### Calculated density of states near the Fermi level, change in volume per atom and distance to the site's neighbours for aluminium-doped crystals

Below are 10 aluminium-doped crystals with their density of states near the Fermi level, change in volume per atom and distance to the site's neighbours. All values were calculated in the unnamed plane-wave code at the r2SCAN+rVV10 level.

| crystal | crystal structure | defect | DOS within 0.4 eV of the Fermi level (states/eV per atom) | change in volume (%) | mean distance to neighbours (Å) |
|---|---|---|---|---|---|
| Ge3Bi2Te6 | Cm | Al-doped, cell of 33 atoms | 0.182 | -0.856 | 2.7960 |
| Ni2Si3 | P6_3/mmc | Al-doped, cell of 30 atoms | 0.258 | 2.393 | 2.5028 |
| TaW3Se4S4 | P3m1 | Al-doped, cell of 36 atoms | 0.314 | 0.891 | 2.5602 |
| Ti2GaN | P6_3/mmc | Al-doped, cell of 32 atoms | 0.409 | 0.183 | 2.8828 |
| In2Ni3Se2 | R-3m | Al-doped, cell of 28 atoms | 0.422 | 1.904 | 2.4078 |
| ThRh2Si2 | I4/mmm | Al-doped, cell of 25 atoms | 0.494 | 0.806 | 2.4725 |
| Nb4Sn3 | I4/mmm | Al-doped, cell of 35 atoms | 0.530 | -0.818 | 3.1310 |
| Fe3Ge | Fm-3m | Al-doped, cell of 32 atoms | 0.781 | 0.192 | 2.4945 |
| Fe | fcc | Al-doped, cell of 27 atoms | 0.809 | 0.119 | 2.5663 |
| Co | hcp | Al-doped, cell of 36 atoms | 0.834 | 1.000 | 2.5012 |

Where the distance to the site's neighbours is larger, the change in volume per atom tends to be smaller. Against the trend, Al-doped Ni2Si3 has a change in volume per atom of 2.393 %, larger than the 0.806 % of Al-doped ThRh2Si2, even though its distance to the site's neighbours of 2.5028 Å is larger than the 2.4725 Å of Al-doped ThRh2Si2. Range of distance to the site's neighbours: from 2.4078 Å for Al-doped In2Ni3Se2 up to 3.1310 Å for Al-doped Nb4Sn3. Matching distance to the site's neighbours does not mean matching change in volume per atom here. Al-doped Ni2Si3 (2.5028 Å) has a change in volume per atom of 2.393 %, Al-doped Co (2.5012 Å) one of 1.000 %.